Point defects in crystals that contain cadmium: maximum gap near the Fermi level, distance to the site's neighbours and change in volume per atom

This page collects calculated maximum gap near the Fermi level, distance to the site's neighbours and change in volume per atom for 18 point defects in crystals that contain cadmium. The calculations used PBEsol as implemented in VASP 6.6.1.

| crystal | crystal structure | defect | max. gap near the Fermi level (eV) | mean distance to neighbours (Å) | change in volume (%) |
|---|---|---|---|---|---|
| ZnGa4CdO8 | F-43m | Pb-doped, cell of 28 atoms | 1.01 | 2.270 | 4.7 |
| CdCu2SnTe4 | I-42m | Mg-doped, cell of 32 atoms | 0.39 | 2.777 | 2.6 |
| ZnCdSeS | P3m1 | Cl-doped, cell of 36 atoms | 0.55 | 2.724 | 2.4 |
| MgCdO2 | P-4m2 | In-doped, cell of 32 atoms | 0.75 | 2.093 | 2.2 |
| In2CdSe4 | P-42m | Na-doped, +1% biaxial strain in the (001) plane, cell of 28 atoms | 0.84 | 2.789 | 1.6 |
| Mg2Cd3Te5 | R3m | In-doped, cell of 30 atoms | 0.87 | 2.920 | 1.5 |
| CaCd2P2 | P-3m1 | 8.33% S | 0.71 | 2.856 | 0.6 |
| CdS | wurtzite | 12.5% Sb | 1.10 | 2.703 | 0.5 |
| Zn2Cd4Se5S | P3m1 | Au-doped, cell of 36 atoms | 0.33 | 2.575 | 0.4 |
| MgZn2CdO4 | Pm | 25% N | 0.20 | 2.050 | 0.3 |
| CdTe | zinc blende | 12.5% Nb | 0.60 | 2.734 | 0.0 |
| Zn2CdHgTe4 | I-4 | Ga-doped, cell of 32 atoms | 0.36 | 2.775 | -0.1 |
| CdPbSe2 | P6_3mc | Bi-doped, cell of 32 atoms | 0.74 | 2.776 | -0.4 |
| CdSnO3 | Pnma | Cu-doped, cell of 40 atoms | 0.32 | 2.594 | -0.6 |
| CdSe | zinc blende | S-doped, cell of 32 atoms | 0.50 | 2.542 | -0.8 |
| Cd4Te3Se | P-43m | P-doped, cell of 32 atoms | 0.53 | 2.494 | -1.1 |
| MgZnCdTe3 | P6_3mc | Se-doped, cell of 36 atoms | 0.96 | 2.599 | -1.3 |
| Cs2CdSe2O6 | R-3m | Zn-doped, cell of 44 atoms | 3.78 | 2.175 | -1.8 |

No clear trend connects the distance to the site's neighbours with the maximum gap near the Fermi level here.